The table lists the surface energy, electron affinity, band gap and ionisation energy of 12 films that contain germanium, calculated with PBEsol in GPAW 26.7.0.

```json
[
  {"crystal": "Si3GeC2(100)", "crystal structure": "Imm2", "film": "6.4 Å", "surface energy (J/m²)": 1.616, "electron affinity (eV)": 4.806, "band gap (eV)": 0.34, "ionisation energy (eV)": 5.149},
  {"crystal": "SiGeO4(001)", "crystal structure": "C2", "film": "12.7 Å", "surface energy (J/m²)": 1.360, "electron affinity (eV)": 5.318, "band gap (eV)": 2.89, "ionisation energy (eV)": 8.203},
  {"crystal": "TiGeO4(001)", "crystal structure": "P2_1/c", "film": "7.4 Å", "surface energy (J/m²)": 1.311, "electron affinity (eV)": 4.806, "band gap (eV)": 1.87, "ionisation energy (eV)": 6.679},
  {"crystal": "HfGeO4(100)", "crystal structure": "Cmmm", "film": "13.1 Å", "surface energy (J/m²)": 1.011, "electron affinity (eV)": 6.696, "band gap (eV)": 1.21, "ionisation energy (eV)": 7.902},
  {"crystal": "GeSn2C(100)", "crystal structure": "Pmn2_1", "film": "7.8 Å", "surface energy (J/m²)": 0.900, "electron affinity (eV)": 4.173, "band gap (eV)": 0.30, "ionisation energy (eV)": 4.473},
  {"crystal": "Si2GeC(100)", "crystal structure": "Pmn2_1", "film": "9.9 Å", "surface energy (J/m²)": 0.679, "electron affinity (eV)": 4.551, "band gap (eV)": 0.35, "ionisation energy (eV)": 4.902},
  {"crystal": "GeSe(11-20)", "crystal structure": "R3m", "film": "21.5 Å", "surface energy (J/m²)": 0.386, "electron affinity (eV)": 4.272, "band gap (eV)": 0.40, "ionisation energy (eV)": 4.671},
  {"crystal": "Sc2GeS4(100)", "crystal structure": "I-4m2", "film": "5.2 Å", "surface energy (J/m²)": 0.316, "electron affinity (eV)": 4.068, "band gap (eV)": 0.95, "ionisation energy (eV)": 5.017},
  {"crystal": "Sc2GeTe4(100)", "crystal structure": "I-4m2", "film": "11.7 Å", "surface energy (J/m²)": 0.315, "electron affinity (eV)": 4.314, "band gap (eV)": 0.52, "ionisation energy (eV)": 4.837},
  {"crystal": "Ge2SeS(010)", "crystal structure": "Cm", "film": "7.7 Å", "surface energy (J/m²)": 0.309, "electron affinity (eV)": 4.127, "band gap (eV)": 0.77, "ionisation energy (eV)": 4.901},
  {"crystal": "Ge3Sn2Te3S2(010)", "crystal structure": "Cm", "film": "8.3 Å", "surface energy (J/m²)": 0.302, "electron affinity (eV)": 3.965, "band gap (eV)": 0.71, "ionisation energy (eV)": 4.672},
  {"crystal": "Ge3Sn2Te3Se2(010)", "crystal structure": "Cm", "film": "4.2 Å", "surface energy (J/m²)": 0.244, "electron affinity (eV)": 3.938, "band gap (eV)": 0.49, "ionisation energy (eV)": 4.426}
]
```

In most pairs of crystals, the one whose electron affinity is larger also has the higher ionisation energy. One departure from the trend concerns GeSe(11-20) and Sc2GeS4(100). The electron affinity is 4.272 eV for GeSe(11-20) and 4.068 eV for Sc2GeS4(100), while the ionisation energy is 4.671 eV and 5.017 eV respectively, so the ionisation energy of GeSe(11-20) is lower.

Likewise, GeSn2C(100) and Ge3Sn2Te3S2(010) do not follow the pattern. With 4.173 eV, GeSn2C(100) has the larger electron affinity of the two, compared with 3.965 eV for Ge3Sn2Te3S2(010), yet the ionisation energy of GeSn2C(100) (4.473 eV) is lower than that of Ge3Sn2Te3S2(010) (4.672 eV). Of all entries, the highest ionisation energy belongs to SiGeO4(001) (8.203 eV) and the lowest ionisation energy to Ge3Sn2Te3Se2(010) (4.426 eV).